Calculations with PET-OMat-S in UPET 0.3.1 give the formation energy and mean nearest-neighbour distance of the 10 crystals that contain titanium shown in the table.

| crystal | structure | formation energy (eV/atom) | mean nearest-neighbour distance (Å) |
|---|---|---|---|
| HfTiPb2N4 | Pmc2_1 | -0.70 | 2.07 |
| Hf2Ti2CrN5 | I4mm | -1.51 | 2.11 |
| Ti6CrSiC4 | P-6m2 | -0.69 | 2.21 |
| TiIrSi2 | Pmc2_1 | -0.51 | 2.41 |
| TiWPS | P-6m2 | -0.54 | 2.45 |
| TiTaVSi6 | P2 | -0.49 | 2.53 |
| TiAl2Co | R-3m | -0.19 | 2.57 |
| TiTaSi2 | Cmmm | -0.37 | 2.58 |
| TiGe2 | Cmcm | -0.41 | 2.64 |
| Ti6GaSn | P-6m2 | -0.30 | 2.88 |

As a rule, though not without exception, a crystal with a higher formation energy also has a larger mean nearest-neighbour distance. Compare TiAl2Co and TiGe2: the formation energy is -0.19 eV/atom for TiAl2Co and -0.41 eV/atom for TiGe2, so TiAl2Co has the higher formation energy. Its mean nearest-neighbour distance, however, is smaller: 2.57 Å against 2.64 Å.